Calculated effective electron mass, band gap, mean nearest-neighbour distance and effective hole mass: crystals of space group Fmm2

The table lists effective electron mass, band gap, mean nearest-neighbour distance and effective hole mass for 8 crystals of space group Fmm2. All values were calculated with r2SCAN in the unnamed plane-wave code.

<table>
<tr><th>crystal</th><th>electron mass (mₑ)</th><th>band gap (eV)</th><th>mean nearest-neighbour distance (Å)</th><th>hole mass (mₑ)</th></tr>
<tr><td>Na4Ag3AuTe2Se2</td><td>0.09</td><td>0.4</td><td>2.889</td><td>0.2</td></tr>
<tr><td>AlB3As2P2</td><td>0.33</td><td>0.9</td><td>2.067</td><td>0.2</td></tr>
<tr><td>SiGe4Sn3C8</td><td>0.36</td><td>1.7</td><td>1.994</td><td>0.4</td></tr>
<tr><td>Tl4Se3S</td><td>0.24</td><td>0.5</td><td>2.843</td><td>0.5</td></tr>
<tr><td>MgCu2SiSe2S2</td><td>0.23</td><td>1.7</td><td>2.263</td><td>0.6</td></tr>
<tr><td>Zr2HfSnSe2O6</td><td>0.45</td><td>1.7</td><td>2.103</td><td>0.8</td></tr>
<tr><td>TiZnCu2Se2S2</td><td>1.17</td><td>0.6</td><td>2.320</td><td>1.0</td></tr>
<tr><td>La3Lu3Ga2O10</td><td>1.24</td><td>1.0</td><td>2.135</td><td>1.0</td></tr>
</table>

Where the mean nearest-neighbour distance is larger, the band gap is usually smaller. One exception is MgCu2SiSe2S2. Its mean nearest-neighbour distance of 2.263 Å exceeds the 2.067 Å of AlB3As2P2. Its band gap, 1.7 eV, is nevertheless larger than the 0.9 eV of AlB3As2P2. The mean nearest-neighbour distance ranges from 1.994 Å for SiGe4Sn3C8 to 2.889 Å for Na4Ag3AuTe2Se2.